**Table of band gaps for crystals of three elements**

The band gaps in this table belong to 13 crystals of three elements and result from calculations with r2SCAN+D3(BJ) in GPAW. The structures come from an earlier relaxation with r2SCAN, not with the method used here. You do not need a calculation for the mean atomic mass, since the formula already gives it.

```
crystal	structure	band gap (eV)	mean atomic mass (u)
SrSnPb2	P4/mmm	0.00	155.18
Si2GePb5	Cm	0.00	145.60
Ag3Au3Sn2	P-6m2	0.00	143.99
In8CuAg3	C222	0.00	108.81
KSnI3	cubic perovskite	0.37	107.70
Cs3AgGe4	Pmmn	1.15	99.64
MgSnSb2	R3m	0.00	96.63
In2AsP	R3m	0.46	83.88
RbSe3Cl	R3m	1.10	71.57
ZnCuS2	P3m1	0.00	48.26
Al3As2P	P3m1	1.75	43.63
Li6SbAs	P4/mmm	1.24	29.79
Si3GeO8	P3	5.51	23.74
```

If you average the band gap over the 3 crystals that contain germanium, you get 2.22 eV. For the remaining crystals you get 0.49 eV. The band gap and the mean atomic mass mostly move in opposite directions: where the band gap is larger, the mean atomic mass is usually lower. Cs3AgGe4 and ZnCuS2 go against the tendency. The band gap of Cs3AgGe4 is larger (1.15 eV, compared with 0.00 eV), and still its mean atomic mass is higher: 99.64 u compared with 48.26 u. The trend also fails for KSnI3 and MgSnSb2. Here KSnI3 reaches a larger band gap than MgSnSb2 does (0.37 eV and 0.00 eV), while the mean atomic mass of KSnI3 is higher than that of MgSnSb2 (107.70 u and 96.63 u).